Using PBE as implemented in CP2K 2026.2, we obtain the band gap, density and volume per atom of 13 crystals of space group Fm-3m, shown in the table. Only the mean atomic mass derives from the formula itself, not from the calculations.

```
crystal    band gap (eV)  mean atomic mass (u)  density (g/cm³)  volume per atom (Å³)
ZrVF6               1.34                 32.02            3.070                 17.32
K2GaAgF6            2.18                 36.98            3.721                 16.50
MgSc6CdC2           0.00                 43.05            3.703                 19.31
V3Al                0.00                 44.95            5.362                 13.92
Sr2TaAlO6           3.70                 47.92            6.579                 12.09
K2TaCl6             0.00                 52.43            3.046                 28.58
LuAl2BiO6           2.04                 53.39            8.410                 10.54
Li3Pt               0.00                 53.98            6.402                 14.00
Zn3WS6              0.00                 57.23            4.441                 21.40
GaFe3               0.00                 59.31            8.051                 12.23
Ba2TaSnO6           0.00                 67.03            7.143                 15.58
WPb3S6              0.00                 99.78            6.281                 26.38
CsTlI3              0.00                143.60            4.729                 50.43
```

Crystals with a larger volume per atom tend to have a lower density, although the trend is not strict. Compared with K2GaAgF6, WPb3S6 has a larger volume per atom (26.38 Å³ against 16.50 Å³) but a higher density (6.281 g/cm³ against 3.721 g/cm³), contrary to the trend. K2GaAgF6 has the smaller volume per atom, yet WPb3S6 is denser. This follows from the mean atomic masses, 99.78 u for WPb3S6 and 36.98 u for K2GaAgF6: dividing mass by volume per atom gives the higher density for WPb3S6. The highest density belongs to LuAl2BiO6, with 8.410 g/cm³. At the other end, the density of K2TaCl6 is lowest, with 3.046 g/cm³. For the 3 crystals that contain oxygen, we find a mean density of 7.377 g/cm³. The remaining crystals average 4.881 g/cm³. Compared with measurement, PBE usually gives slightly larger volumes and therefore slightly lower densities.